## Crystals that contain iron: net spin moment per atom, elastic constant C12 and elastic constant C11

The table below gives the net spin moment per atom, elastic constant C12 and elastic constant C11 of 8 crystals that contain iron. All values were obtained from LDA calculations carried out in VASP.

| crystal | net moment per atom (μB) | C12 (GPa) | C11 (GPa) |
|---|---|---|---|
| FeCo3 (Cu3Au type) | 0.639 | 122 | 317.4 |
| FeCo (CsCl type) | 2.132 | 214 | 315.7 |
| Cs2NaFeF6 (Fm-3m) | 0.500 | 38 | 85.4 |
| FePd (CsCl type) | 1.625 | 242 | 136.5 |
| Fe3Au (Cu3Au type) | 1.822 | 141 | 225.9 |
| LiFe3 (Cu3Au type) | 1.305 | 163 | 201.9 |
| Fe2Ni (I4/mmm) | 1.622 | 62 | 449.3 |
| Fe3Co2Ni (P4/mmm) | 1.952 | 248 | 256.4 |

Of the crystals considered, FeCo has the largest net spin moment per atom, at 2.132 μB, whereas Cs2NaFeF6, at 0.500 μB, has the smallest. Broadly speaking, the net spin moment per atom follows the elastic constant C12: where one is higher, the other is usually larger. FeCo3 and Fe2Ni depart from this pattern: with 122 GPa against 62 GPa, FeCo3 has the higher elastic constant C12, yet its net spin moment per atom of 0.639 μB is smaller than the 1.622 μB found for Fe2Ni.